# Formation energy and volume per atom of crystals that contain tin, calculated values

The table lists the formation energy and volume per atom of 14 crystals that contain tin, calculated with PBEsol in the unnamed plane-wave code. Mean atomic mass is included as a quantity fixed by the formula, independent of the calculations.

| crystal | formation energy (eV/atom) | mean atomic mass (u) | volume per atom (Å³) |
|---|---|---|---|
| La3Ag2Au2Sn4 (Imm2) | −0.712 | 136.48 | 24.29 |
| CuAuSn2 (Imm2) | −0.127 | 124.48 | 20.50 |
| SnSb (Pmna) | 0.034 | 120.23 | 27.58 |
| Cu2HgSnTe4 (I-42m) | −0.115 | 119.60 | 29.47 |
| Ni4Pt4Ge3Sn5 (Pm) | −0.426 | 114.16 | 17.15 |
| CdCuAgSnSe4 (I-4) | −0.317 | 89.80 | 25.53 |
| ZnSnAs2 (I-42d) | −0.150 | 83.48 | 25.02 |
| Sn4Se5S3 (Cm) | −0.378 | 80.49 | 25.20 |
| NbSiSnC (Cm) | 0.375 | 62.93 | 16.03 |
| Si3Ge4Sn (I2_12_12_1) | 0.043 | 61.69 | 22.84 |
| Si5Ge5SnC (Pm) | 0.220 | 52.86 | 20.20 |
| TiSn3O8 (P3m1) | −1.679 | 44.33 | 27.61 |
| MgSnO2 (P2_1/m) | −1.850 | 43.75 | 15.96 |
| Sn3CO8 (R3m) | −0.979 | 41.34 | 22.60 |

Among the crystals listed, NbSiSnC has the highest formation energy (0.375 eV/atom) and MgSnO2 the lowest (−1.850 eV/atom). For these crystals, formation energy and mean atomic mass vary largely independently of one another. A mean formation energy of −1.503 eV/atom is found for the 3 entries that contain oxygen, as against −0.141 eV/atom for the others.